For 10 crystals that contain magnesium, the minimum direct gap and formation energy were calculated with optB88-vdW, using SIESTA. The results are given in the table below.

| crystal | minimum direct gap (eV) | formation energy (eV/atom) |
|---|---|---|
| Mg2Cd2TeS3 (P3m1) | 0.3 | −1.079 |
| CaMgBiF (P4/nmm) | 1.1 | −1.982 |
| Mg2InCuS4 (I-42m) | 1.1 | −1.190 |
| Mg2ZnCdO4 (P4/mmm) | 2.1 | −2.159 |
| MgGeO3 (Cmcm) | 2.2 | −2.215 |
| Mg6Se5S (R3) | 2.8 | −1.450 |
| Mg3Se2S (I-4m2) | 2.8 | −1.492 |
| MgHgHF3 (Cmcm) | 3.5 | −2.252 |
| MgCdHF3 (Cmcm) | 4.7 | −2.448 |
| MgZnHF3 (Cmcm) | 5.6 | −2.550 |

The minimum direct gap broadly runs against the formation energy: where the formation energy is higher, the minimum direct gap is mostly smaller. One exception concerns Mg6Se5S and Mg2ZnCdO4. The formation energy is higher for Mg6Se5S (−1.450 eV/atom) than for Mg2ZnCdO4 (−2.159 eV/atom), while the minimum direct gap of Mg6Se5S, at 2.8 eV, is larger than that of Mg2ZnCdO4, at 2.1 eV. The mean minimum direct gap is 4.6 eV for the 3 crystals that contain hydrogen and 1.8 eV for the others.